Calculated Poisson's ratio, Young's modulus, elastic constant C11 and band gap for crystals that contain gallium

The data set contains 7 crystals that contain gallium. For each, the Poisson's ratio, Young's modulus, elastic constant C11 and band gap were calculated with PBE, using CP2K 2026.2.

```
crystal                Poisson's ratio  Young's modulus (GPa)  C11 (GPa)  band gap (eV)
GaRu (CsCl type)                  0.30                    236      293.8            0.0
LuGaIn2O6 (P-6m2)                 0.34                    145      226.3            1.2
GaCuSi (half-Heusler)             0.45                     25       96.3            0.0
AlGaBi2 (R3m)                     0.26                     53       68.8            0.0
Li3Ga (Fm-3m)                     0.24                     41       58.4            0.0
ZnGa2Se4 (I-4)                    0.24                     60       57.4            1.3
GaInCdSe4 (I-4)                   0.26                     43       43.0            1.1
```

Across the table, the elastic constant C11 mostly rises with the Poisson's ratio, though not in every case. The tendency does not hold for GaCuSi and GaRu. Although the Poisson's ratio of GaCuSi is higher (0.45 compared with 0.30), its elastic constant C11, 96.3 GPa, is lower than that of GaRu, 293.8 GPa.